# Properties of crystals that contain beryllium: elastic constant C11, elastic constant C13 and volume per atom

Calculations with PBE in Quantum ESPRESSO supplied the elastic constant C11, elastic constant C13 and volume per atom shown below for 10 crystals that contain beryllium. Calculations with PBE generally overestimate volumes by a small margin, so the densities are slightly underestimated.

```
crystal    structure  C11 (GPa)  C13 (GPa)  volume per atom (Å³)
ZnBeCdS3        P3m1      100.2         42                 20.00
ZnBeTeSe        P3m1      102.2         27                 23.13
BeTe        wurtzite      115.8         21                 22.73
Be3HgS4         P3m1      125.4         41                 17.04
BeCdSi2P4        I-4      131.1         59                 19.16
ZnBeS2          P3m1      134.5         41                 17.26
LiBeP         P4/nmm      174.0         24                 12.98
BeS         wurtzite      186.8         36                 14.51
ScBe2N2Cl      P-6m2      203.4         15                 10.66
BeO         wurtzite      428.1         85                  7.03
```

There is a general tendency for the elastic constant C11 to be lower in crystals with a larger volume per atom. The tendency does not hold for ZnBeTeSe and ZnBeCdS3. With a volume per atom of 23.13 Å³, ZnBeTeSe exceeds ZnBeCdS3 (20.00 Å³), while its elastic constant C11 of 102.2 GPa is higher than the 100.2 GPa of ZnBeCdS3.